**Films with (11-20) faces: minimum direct gap and ionisation energy**

This table summarizes calculated values of minimum direct gap and ionisation energy for 10 films with (11-20) faces. Each value comes from rSCAN, as implemented in GPAW. Structural relaxation had been carried out beforehand with PBEsol, and these structures were used without change.

| crystal | crystal structure | film | minimum direct gap (eV) | ionisation energy (eV) |
|---|---|---|---|---|
| VInC2(11-20) | R3m | 10.2 Å | 0.590 | 4.281 |
| CuH(11-20) | wurtzite | 4.2 Å | 1.029 | 4.782 |
| Ge(11-20) | P6_3/mmc | 8.0 Å, H-capped | 1.952 | 4.879 |
| SiGe(11-20) | R-3m | 5.9 Å, H-capped | 1.734 | 4.925 |
| Si2Ge(11-20) | P3m1 | 5.9 Å, H-capped | 1.741 | 4.965 |
| ZnSiCS(11-20) | – | 8 Å, S at the surface | 1.158 | 5.002 |
| GaInP2(11-20) | R3m | 8.0 Å | 1.971 | 5.624 |
| GaP(11-20) | wurtzite | 7.7 Å | 2.164 | 5.878 |
| ZnHgTeSe(11-20) | P3m1 | 4.3 Å | 2.303 | 5.883 |
| AlP(11-20) | wurtzite | 11.6 Å | 2.136 | 6.109 |

- Crystals with a larger minimum direct gap tend to have a higher ionisation energy as well.
- An example of an exception is provided by Ge(11-20) and ZnSiCS(11-20). The minimum direct gap is larger for Ge(11-20) (1.952 eV) than for ZnSiCS(11-20) (1.158 eV), but the ionisation energy is lower for Ge(11-20), at 4.879 eV against 5.002 eV.
- The 3 crystals that contain phosphorus have a mean ionisation energy of 5.870 eV, compared with 4.960 eV for the rest.
- Among these crystals, AlP(11-20) has the highest ionisation energy, at 6.109 eV, while VInC2(11-20) has the lowest, at 4.281 eV.